Calculated lattice parameter b, density and formation energy of crystals of space group Pm

Listed below are the lattice parameter b, density and formation energy of 9 crystals of space group Pm. All values were obtained from calculations with revTPSS in VASP 6.6.1.

```
crystal        b (Å)  density (g/cm³)  formation energy (eV/atom)
In4SbAsP2     4.3288            5.173                      -0.092
AlIn3SbAsP2   4.2337            4.800                      -0.144
Al2In2SbAsP2  4.1842            4.365                      -0.217
Al3InSbAsP2   4.1109            3.850                      -0.290
Ge8Pb3C       4.0379            6.786                       0.367
Mg2ZnCdS2O2   3.7327            3.897                      -1.432
Ni2Pt2SiGe3   3.5517           10.941                      -0.504
Co2Pt2SiGe3   3.5019           11.148                      -0.499
HfTa2NbV2C4   3.1027           10.738                      -0.639
```

- The lattice parameter b ranges from 3.1027 Å for HfTa2NbV2C4 to 4.3288 Å for In4SbAsP2.
- For most entries, a higher formation energy is accompanied by a larger lattice parameter b.
- Ge8Pb3C and AlIn3SbAsP2 run against this tendency. Although Ge8Pb3C has the higher formation energy (0.367 eV/atom, compared with -0.144 eV/atom for AlIn3SbAsP2), its lattice parameter b of 4.0379 Å is smaller than the 4.2337 Å of AlIn3SbAsP2.